### Computed substitution energy and density of states near the Fermi level of point defects in crystals that contain iridium

Using GPAW with PBEsol, we calculated the substitution energy and density of states near the Fermi level of 9 point defects in crystals that contain iridium, and the results are collected in the table.

| crystal | crystal structure | defect | substitution energy (eV) | DOS within 0.4 eV of the Fermi level (states/eV per atom) |
|---|---|---|---|---|
| RhIrO4 | Cmmm | Fe-doped, cell of 24 atoms | -1.15 | 0.5 |
| RhIr3O8 | Cmmm | In-doped, cell of 24 atoms | -0.92 | 0.5 |
| PdIrGe | P4/nmm | Si-doped, cell of 24 atoms | -0.85 | 0.7 |
| Rh2IrSn | I4/mmm | Ag-doped, cell of 32 atoms | -0.53 | 0.9 |
| LiBeCuIr | F-43m | Zn-doped, cell of 32 atoms | -0.29 | 0.2 |
| IrO2 | P4_2/mnm | F-doped, cell of 24 atoms | 0.57 | 0.5 |
| Al4CuIr | I422 | Ru-doped, cell of 24 atoms | 0.65 | 0.4 |
| BaIr2P2 | I4/mmm | Ca-doped, cell of 25 atoms | 0.68 | 0.4 |
| Al2CuIr | Cmme | In-doped, +1.2% biaxial strain in the (010) plane, cell of 32 atoms | 1.63 | 0.1 |

Among all entries, In-doped Al2CuIr shows the highest substitution energy (1.63 eV) and Fe-doped RhIrO4 the lowest (-1.15 eV). Substitution energy and density of states near the Fermi level tend to move in opposite directions here: where the substitution energy is higher, the density of states near the Fermi level is usually lower.

Consider Ag-doped Rh2IrSn and Fe-doped RhIrO4. Although the substitution energy of Ag-doped Rh2IrSn is higher (-0.53 eV against -1.15 eV), its density of states near the Fermi level is higher: 0.9 states/eV per atom against 0.5 states/eV per atom. Averaged over the 3 crystals that contain rhodium, the substitution energy is -0.87 eV. For the rest, it is 0.40 eV. Each defect is neutral, and its energy assumes atoms exchanged with the pure elements.